We calculated the degree of spin polarisation near the Fermi level and Fermi velocity of 13 crystals that contain cobalt using LDA as implemented in Quantum ESPRESSO 7.5. The table below collects the values. The structures used here had first been relaxed with PBE.

| crystal | structure | degree of spin polarisation (%) | mean Fermi velocity (×10⁵ m/s) |
|---|---|---|---|
| CoPt | P4/mmm | 65.1 | 3.70 |
| CoPdPt | P3m1 | 64.8 | 3.62 |
| FeCo2 | CdI2 type | 62.4 | 2.92 |
| CoPdPt | I4mm | 62.0 | 3.65 |
| Co2Pd | P-3m1 | 61.1 | 3.67 |
| Fe2CoAu | Pmmm | 55.9 | 3.09 |
| MnFeCo2 | P4/mmm | 54.7 | 2.73 |
| FeCo2 | I4/mmm | 52.9 | 3.67 |
| CoCuC2 | Amm2 | 30.4 | 2.09 |
| MnCoB2 | Amm2 | 11.7 | 1.88 |
| CoRu | C2/m | 8.8 | 3.08 |
| Co2IrRu | C2/m | 7.3 | 3.31 |
| Al2Co | CdI2 type | 4.8 | 4.38 |

Knowing the Fermi velocity of a crystal here said little about its degree of spin polarisation near the Fermi level. The highest degree of spin polarisation near the Fermi level belonged to CoPt (65.1 %), the lowest to Al2Co (4.8 %). Although the Fermi velocity of Fe2CoAu (3.09 ×10⁵ m/s) was close to that of CoRu (3.08 ×10⁵ m/s), their degrees of spin polarisation near the Fermi level differed markedly, at 55.9 % and 8.8 %. The mean degree of spin polarisation near the Fermi level was 64.0 % for the 3 crystals that contain platinum and 35.0 % for the remainder.